### Crystals of space group P4/mmm: Fermi velocities

For 10 crystals of space group P4/mmm, we calculated the Fermi velocities with PBE, using Elk 10.4.9. The results are collected in the table that follows. These calculations start from structures that had already been relaxed, using PBEsol rather than the method applied here. One column is different in kind: the mean atomic mass is simply worked out from the formula of each crystal.

```
crystal   mean Fermi velocity (×10⁵ m/s)  mean atomic mass (u)
Ti2CN                              6.077                  30.4
TiAl                               3.757                  37.4
Zr2CN                              8.072                  52.1
Mg2CoAg                            4.346                  53.9
NiCu                               2.946                  61.1
NbAl2Ir                            4.790                  84.8
Hf2CN                              9.149                  95.7
AgMo3                              3.478                  98.9
MgHgTeSe                           7.541                 107.9
AuPd                               5.185                 151.7
```

No crystal here exceeds Hf2CN in Fermi velocity, which reaches 9.149 ×10⁵ m/s, and none falls below NiCu, at 2.946 ×10⁵ m/s. The mean atomic mass does not appear to follow the Fermi velocity in any clear way for this set of crystals.